# Calculated volume per atom, formation energy and Fermi velocity for crystals of space group R-3m that contain selenium

Calculated volume per atom, formation energy and Fermi velocity of 11 crystals of space group R-3m that contain selenium are collected in the table. All values were obtained with PBEsol in Quantum ESPRESSO 7.5.

```
crystal  volume per atom (Å³)  formation energy (eV/atom)  mean Fermi velocity (×10⁵ m/s)
Hg2TeSe                24.989                       -0.07                             6.7
Ag2TeSe                21.568                       -0.02                             8.0
Cd2SeS                 21.047                       -0.50                             3.3
Zn2TeSe                20.409                       -0.27                             6.3
Ag2SeS                 18.482                       -0.01                             7.2
Sc2SeS                 18.322                       -1.87                             4.3
Ag2PSe                 18.273                        0.17                             7.3
Zr2SeC                 16.159                       -1.25                             3.6
Zr2SeN                 15.679                       -1.59                             4.8
Cr2SeO                 13.473                       -0.50                             3.0
Mn2SeO                 13.245                       -0.62                             3.7
```

The highest Fermi velocity in the set belongs to Ag2TeSe, at 8.0 ×10⁵ m/s, while Cr2SeO has the lowest Fermi velocity, at 3.0 ×10⁵ m/s. A higher formation energy is, in most cases, accompanied by a higher Fermi velocity. Compared with Sc2SeS, Cr2SeO has a higher formation energy (-0.50 eV/atom against -1.87 eV/atom) but a lower Fermi velocity (3.0 ×10⁵ m/s against 4.3 ×10⁵ m/s), contrary to the trend. Cd2SeS and Zr2SeN likewise do not follow the tendency. The formation energy is higher for Cd2SeS (-0.50 eV/atom) than for Zr2SeN (-1.59 eV/atom), whereas the Fermi velocity is lower for Cd2SeS (3.3 ×10⁵ m/s) than for Zr2SeN (4.8 ×10⁵ m/s). Crystals that contain silver, 3 in number, have a mean Fermi velocity of 7.5 ×10⁵ m/s, whereas the others have one of 4.5 ×10⁵ m/s.